**Table: minimum optical phonon frequency and minimum direct gap of crystals of space group P-4m2**

Below are 10 crystals of space group P-4m2. Their minimum optical phonon frequency and minimum direct gap come from calculations with LDA, run in VASP 6.6.1.

| crystal | min. optical phonon at Γ (cm⁻¹) | minimum direct gap (eV) |
|---|---|---|
| TiSiC2 | 137.8 | 0.21 |
| GaInN2 | 149.6 | 0.45 |
| MgHgSe2 | 35.9 | 0.55 |
| B2SbAs | 155.0 | 0.86 |
| Ga4AsP3 | 73.7 | 1.33 |
| SiC3 | 476.7 | 1.70 |
| LaTaO4 | −198.2 | 2.33 |
| YTaO4 | −151.7 | 2.76 |
| ScTaO4 | −113.6 | 2.89 |
| GaAlN2 | 257.5 | 3.02 |

We find no clear trend connecting minimum optical phonon frequency and minimum direct gap for these crystals. The series ScTaO4 2.89 eV, YTaO4 2.76 eV, LaTaO4 2.33 eV follows one element down its group. Step by step, the minimum direct gap falls. Of the crystals in the table, 3 contain tantalum. These have a mean minimum direct gap of 2.66 eV. The other crystals have a mean of 1.16 eV. Of all the crystals here, GaAlN2 has the largest minimum direct gap, with 3.02 eV. The smallest minimum direct gap is found for TiSiC2, with 0.21 eV.

A negative value in this phonon table is not a real frequency. It is an imaginary one, and its presence tells us the structure is not stable in this form.